**The longitudinal speed of sound, elastic constant C13 and transverse speed of sound of crystals of space group R-3m**

The following table gives calculated values for 11 crystals of space group R-3m: the longitudinal speed of sound, elastic constant C13 and transverse speed of sound, obtained with PBE in the unnamed code.

```
crystal   longitudinal speed of sound (km/s)  C13 (GPa)  transverse speed of sound (km/s)
InPb                                   2.325       29.3                               0.9
CdPbTe2                                2.966       32.2                               1.5
RbKSn2O3                               3.453        4.1                               2.2
NbSn3S8                                3.916       18.5                               2.2
HfGeN2                                 5.673       79.7                               3.3
Al4Ni3Ag                               5.940       76.2                               3.2
ZrGeN2                                 6.770       76.9                               3.9
Sc3InN4                                8.132       88.7                               4.8
Ti2Nb3N5                               8.306      226.6                               4.6
Sc3GaN4                                8.462       88.8                               4.8
Sc3AlN4                                9.761       87.2                               5.9
```

As a tendency, a higher longitudinal speed of sound goes with a higher elastic constant C13. A few crystals may depart from it. Not every pair follows the tendency. RbKSn2O3 has the higher longitudinal speed of sound (3.453 km/s, compared with 2.325 km/s for InPb), yet its elastic constant C13 is lower (4.1 GPa, compared with 29.3 GPa). Ti2Nb3N5 and Sc3GaN4 almost share a longitudinal speed of sound (8.306 km/s, 8.462 km/s), while their elastic constant C13 values, 226.6 GPa and 88.8 GPa, lie clearly apart. No crystal in the table has an elastic constant C13 above that of Ti2Nb3N5, which is 226.6 GPa, and none has one below that of RbKSn2O3, which is 4.1 GPa. Consider Sc3AlN4 87.2 GPa, Sc3GaN4 88.8 GPa, Sc3InN4 88.7 GPa. Moving one element down its group changes the elastic constant C13, but not always in the same direction.